Below are 12 crystals that contain calcium with their minimum optical phonon frequency, band gap and mean nearest-neighbour distance, each calculated in VASP using PBEsol.

| crystal | structure | min. optical phonon at Γ (cm⁻¹) | band gap (eV) | mean nearest-neighbour distance (Å) |
|---|---|---|---|---|
| SrCaTi2O6 | Fm-3m | −166.0 | 1.83 | 2.10 |
| SrCaZr2O6 | Cmmm | −117.7 | 3.23 | 2.17 |
| CaMgO2 | R-3m | 209.0 | 4.32 | 2.22 |
| CaZrN2 | R-3m | 145.8 | 0.36 | 2.30 |
| CaBe2P2 | P-3m1 | 139.7 | 0.61 | 2.35 |
| CaNi2Si2 | I4/mmm | 141.9 | 0.00 | 2.44 |
| CaBe2Sb2 | P-3m1 | 39.9 | 0.18 | 2.62 |
| CaSi | Cmcm | 151.3 | 0.00 | 2.74 |
| CaPt | P2_13 | −28.2 | 0.00 | 2.90 |
| KCaBi | P4/nmm | 53.5 | 0.92 | 3.32 |
| CaTl3 | Cu3Au type | 52.3 | 0.00 | 3.37 |
| CaEu | P4/mmm | 102.4 | 0.00 | 3.75 |

Averaged over the 3 crystals that contain oxygen, the band gap is 3.13 eV. The others average 0.23 eV. Crystals with a larger band gap tend to have a smaller mean nearest-neighbour distance. Not every pair follows the rule. The band gap of KCaBi is larger than that of CaNi2Si2, 0.92 eV against 0.00 eV, yet its mean nearest-neighbour distance, 3.32 Å, is larger than that of CaNi2Si2, 2.44 Å.

The table lists imaginary frequencies as negative numbers. Where one appears, the structure is not stable in this form.